Take 16 crystals that contain gallium. Their elastic constant C11, Young's modulus and minimum optical phonon frequency were worked out with MACE-MPA-0+D3(BJ) in MACE 0.3.16, and that is what the table shows.

```json
[
  {"crystal": "GaIn3Te4 (P3m1)", "C11 (GPa)": 52.2, "Young's modulus (GPa)": 31.0, "min. optical phonon at Γ (cm⁻¹)": 16},
  {"crystal": "GaInTe2 (R3m)", "C11 (GPa)": 61.7, "Young's modulus (GPa)": 40.9, "min. optical phonon at Γ (cm⁻¹)": 41},
  {"crystal": "GaTlSeS (P3m1)", "C11 (GPa)": 66.6, "Young's modulus (GPa)": 39.5, "min. optical phonon at Γ (cm⁻¹)": 18},
  {"crystal": "Ga8Te3Se3S2 (P3m1)", "C11 (GPa)": 72.4, "Young's modulus (GPa)": 47.6, "min. optical phonon at Γ (cm⁻¹)": 15},
  {"crystal": "GaInSe2 (P-6m2)", "C11 (GPa)": 75.9, "Young's modulus (GPa)": 44.7, "min. optical phonon at Γ (cm⁻¹)": 20},
  {"crystal": "Lu2GaInSe6 (P-6m2)", "C11 (GPa)": 78.8, "Young's modulus (GPa)": 35.2, "min. optical phonon at Γ (cm⁻¹)": -92},
  {"crystal": "GaIn3S4 (P3m1)", "C11 (GPa)": 79.3, "Young's modulus (GPa)": 53.2, "min. optical phonon at Γ (cm⁻¹)": 26},
  {"crystal": "Al2GaIn4P7 (R3m)", "C11 (GPa)": 136.0, "Young's modulus (GPa)": 91.7, "min. optical phonon at Γ (cm⁻¹)": 35},
  {"crystal": "Ga5AsP4 (R3m)", "C11 (GPa)": 144.9, "Young's modulus (GPa)": 104.3, "min. optical phonon at Γ (cm⁻¹)": 50},
  {"crystal": "Al3Ga2As3P2 (R3m)", "C11 (GPa)": 147.0, "Young's modulus (GPa)": 100.2, "min. optical phonon at Γ (cm⁻¹)": 51},
  {"crystal": "Ga3BP4 (R3m)", "C11 (GPa)": 152.1, "Young's modulus (GPa)": 111.0, "min. optical phonon at Γ (cm⁻¹)": 65},
  {"crystal": "Al6GaP7 (R3m)", "C11 (GPa)": 169.2, "Young's modulus (GPa)": 112.8, "min. optical phonon at Γ (cm⁻¹)": 50},
  {"crystal": "Al2GaIn3N6 (P3m1)", "C11 (GPa)": 228.6, "Young's modulus (GPa)": 156.3, "min. optical phonon at Γ (cm⁻¹)": 47},
  {"crystal": "Lu2AlGaO6 (P-6m2)", "C11 (GPa)": 248.2, "Young's modulus (GPa)": 209.8, "min. optical phonon at Γ (cm⁻¹)": 79},
  {"crystal": "Y3GaO6 (R3)", "C11 (GPa)": 257.3, "Young's modulus (GPa)": 151.3, "min. optical phonon at Γ (cm⁻¹)": 144},
  {"crystal": "ScGa5N6 (R3)", "C11 (GPa)": 290.6, "Young's modulus (GPa)": 216.1, "min. optical phonon at Γ (cm⁻¹)": 133}
]
```

There is a tendency here: where the minimum optical phonon frequency is higher, the Young's modulus is usually higher too. An exception is Al3Ga2As3P2: its minimum optical phonon frequency is higher than that of Al2GaIn3N6 (51 cm⁻¹ against 47 cm⁻¹), yet its Young's modulus is lower (100.2 GPa against 156.3 GPa). We see the same kind of exception again with GaInTe2 and Ga8Te3Se3S2. Here GaInTe2 has the higher minimum optical phonon frequency, 41 cm⁻¹ against 15 cm⁻¹ for Ga8Te3Se3S2, so you might expect its Young's modulus to follow, but the Young's modulus of GaInTe2 is lower, at 40.9 GPa compared with 47.6 GPa. If you run down the column, Y3GaO6 has the highest minimum optical phonon frequency at 144 cm⁻¹, and Lu2GaInSe6 has the lowest at -92 cm⁻¹.

The way these tables are set up, imaginary phonon frequencies appear as negative values, so a single negative entry is enough to say the structure isn't stable in this form.